We worked through 10 crystals that contain rhenium in the unnamed code, computing the Drude plasma energy, product of resistivity and mean free path and volume per atom of each with PBEsol, and the results went into the table below.

| crystal | structure | Drude plasma energy (eV) | resistivity × mean free path (×10⁻¹⁶ Ω m²) | volume per atom (Å³) |
|---|---|---|---|---|
| TaRe2 | CdI2 type | 8.2 | 5.811 | 15.478 |
| NbRe | Cmme | 6.8 | 6.802 | 15.937 |
| Ta2Re3 | R-3m | 6.4 | 8.413 | 15.679 |
| VRe | CsCl type | 6.0 | 8.924 | 13.577 |
| ReB2 | R-3m | 6.1 | 9.648 | 8.804 |
| TiTaRe2 | P4mm | 5.9 | 9.925 | 15.397 |
| ReB2 | P6_3/mmc | 6.1 | 10.811 | 8.991 |
| ReO3 | ReO3 type | 5.8 | 13.039 | 13.150 |
| Ga2Re | P6_3/mmc | 3.7 | 18.140 | 15.800 |
| Al2Re | P6_3/mmc | 3.6 | 18.254 | 16.145 |

Al2Re stood out with the largest product of resistivity and mean free path of the set, 18.254 ×10⁻¹⁶ Ω m², and TaRe2 with the smallest product of resistivity and mean free path, 5.811 ×10⁻¹⁶ Ω m². As a tendency rather than a strict rule, the crystals with the larger products of resistivity and mean free path had the lower Drude plasma energies. Take ReB2 (P6_3/mmc) and VRe. ReB2 (P6_3/mmc) had a larger product of resistivity and mean free path (10.811 ×10⁻¹⁶ Ω m² vs. 8.924 ×10⁻¹⁶ Ω m²) but a higher Drude plasma energy (6.1 eV vs. 6.0 eV), which went against the trend.